Volume per atom and band gap of crystals that contain hydrogen

What follows are the calculated volume per atom and band gap of 15 crystals that contain hydrogen. The method was r2SCAN, and the program was VASP. The mean atomic mass is not a computed result. It follows directly from each formula.

```
crystal    structure  volume per atom (Å³)  mean atomic mass (u)  band gap (eV)
KH3O2         P2_1/c                 10.16                 12.35           5.22
CsH              R3m                 27.84                 66.96           3.17
CsH      zinc blende                 42.67                 66.96           3.15
ZrH3      Cu3Au type                  7.54                 23.56           0.00
NaHF2           R-3m                 11.57                 15.50           7.81
La2H3          P-3m1                 16.40                 56.17           0.00
CaHF2           R-3m                 13.93                 19.77           0.00
H3OF            Pnma                  7.50                  7.60           7.62
CsH           I4/mmm                 32.40                 66.96           2.65
Y2GeH2         P-3m1                 17.71                 50.49           0.00
Sb2H            R-3m                 22.91                 81.51           0.00
ZrReH         P4/nmm                 13.19                 92.81           0.00
AlH3           Fd-3m                 11.31                  7.50           3.86
BaH2            Pnma                 18.78                 46.45           3.35
H7NF4            R3c                  8.26                  8.09           8.27
```

Crystals that contain fluorine number 4 here. They have a mean band gap of 5.92 eV, while the others have one of 1.95 eV. In most cases, the crystals with the larger band gap show the lower mean atomic mass. CsH (R3m) and CaHF2 break the pattern. The band gap of CsH (R3m), 3.17 eV, is larger than the 0.00 eV of CaHF2. Even so, its mean atomic mass is higher: 66.96 u against 19.77 u. CsH (zinc blende) and ZrH3 also go against the trend. CsH (zinc blende) has the larger band gap, at 3.15 eV against 0.00 eV. Yet its mean atomic mass of 66.96 u is higher than the 23.56 u of ZrH3.